### Computed elastic constant C44, Debye temperature, elastic constant C33 and elastic constant C13 for a set of crystals of space group P4/mmm

With the unnamed code, the elastic constant C44, Debye temperature, elastic constant C33 and elastic constant C13 were computed at the PBE level for 8 crystals of space group P4/mmm, which are collected in the following table.

| crystal | C44 (GPa) | elastic Debye temperature (K) | C33 (GPa) | C13 (GPa) |
|---|---|---|---|---|
| BaSnSeO2 | 27.6 | 335 | 132.1 | 21.4 |
| CaMgHf2P4 | 47.5 | 395 | 237.6 | 36.4 |
| MgZnSe2 | 37.4 | 324 | 110.7 | 42.2 |
| BaSnTeO2 | 12.6 | 263 | 111.6 | 12.8 |
| BaCa4Si3 | 24.2 | 322 | 76.9 | 20.9 |
| CsRbBr2 | 3.9 | 124 | 29.8 | 4.8 |
| Nb2SiC | 74.2 | 559 | 435.9 | 73.8 |
| BaSnSO2 | 39.4 | 392 | 149.8 | 28.8 |

Crystals with a higher Debye temperature tend to have a higher elastic constant C44 as well. One deviation is found for BaSnSeO2 and MgZnSe2. The Debye temperature is 335 K for BaSnSeO2 and 324 K for MgZnSe2, while the elastic constant C44 is 27.6 GPa and 37.4 GPa, so the elastic constant C44 of BaSnSeO2 is lower despite its higher Debye temperature. At the upper end of the range of Debye temperature lies Nb2SiC with 559 K. At the lower end lies CsRbBr2 with 124 K.